You'll find 14 crystals that contain nickel listed below together with their transverse speed of sound, elastic constant C12 and Poisson's ratio, each calculated with PET-OMat-S using UPET 0.3.1.

```
crystal,structure,transverse speed of sound (km/s),C12 (GPa),Poisson's ratio
CoNiPCl,P3m1,1.9,41.0,0.378
Al2CoNi5,I4/mmm,3.2,61.5,0.311
Al2NiAg,P-6m2,2.5,76.5,0.319
MnNiC2O6,R-3,3.7,80.6,0.292
Al3CoNiCu,P3m1,3.2,102.8,0.317
Ta3Co2NiSi3,P3m1,2.5,109.3,0.338
InNiCu2,P4/mmm,2.2,124.3,0.345
CoNi2,CdI2 type,3.3,130.3,0.284
TaNiGe,P6_3mc,2.7,134.9,0.294
Ni3Pd,P6_3/mmc,2.5,150.8,0.355
NiCu2Pt,P4/mmm,2.2,157.5,0.342
Ni2PtRu,R-3m,2.8,164.9,0.300
MgCo4NiO8,F-43m,3.3,167.6,0.362
NiAgIr2,P4/mmm,2.2,196.6,0.339
```

I can't see any clear relation between elastic constant C12 and Poisson's ratio in this table.